The table gives calculated densities of states near the Fermi level for 9 crystals of two elements. The calculations were done in VASP at the r2SCAN-L level. For the crystal structures we relied on a previous relaxation done with r2SCAN+D3(BJ). The mean atomic mass in the table is not a calculated result, since it follows directly from the formula.

```
crystal	structure	mean atomic mass (u)	DOS within 0.2 eV of the Fermi level (states/eV per atom)
GeP	R3m	51.8	0.022
SnP	R3m	74.8	0.038
Sb2Te	P-3m1	123.7	0.072
In2Te3	R-3m	122.5	0.250
GeSe2	R-3m	76.9	0.307
NiS2	P6_3mc	40.9	0.329
PdSe2	CdI2 type	88.1	0.404
GeS2	P6_3/mmc	45.6	0.409
PdSe2	Pnnm	88.1	0.570
```

- Of all the crystals in the table, PdSe2 (Pnnm) has the highest density of states near the Fermi level (0.570 states/eV per atom) and GeP the lowest (0.022 states/eV per atom).
- Knowing the density of states near the Fermi level of a crystal in this table does not tell us much about its mean atomic mass.
- Although PdSe2 (CdI2 type) and GeS2 are very close in density of states near the Fermi level, at 0.404 states/eV per atom and 0.409 states/eV per atom, their mean atomic masses of 88.1 u and 45.6 u are far apart.
- We split the table into the 3 crystals that contain selenium and the others. The mean density of states near the Fermi level is 0.427 states/eV per atom for the first group and 0.187 states/eV per atom for the second.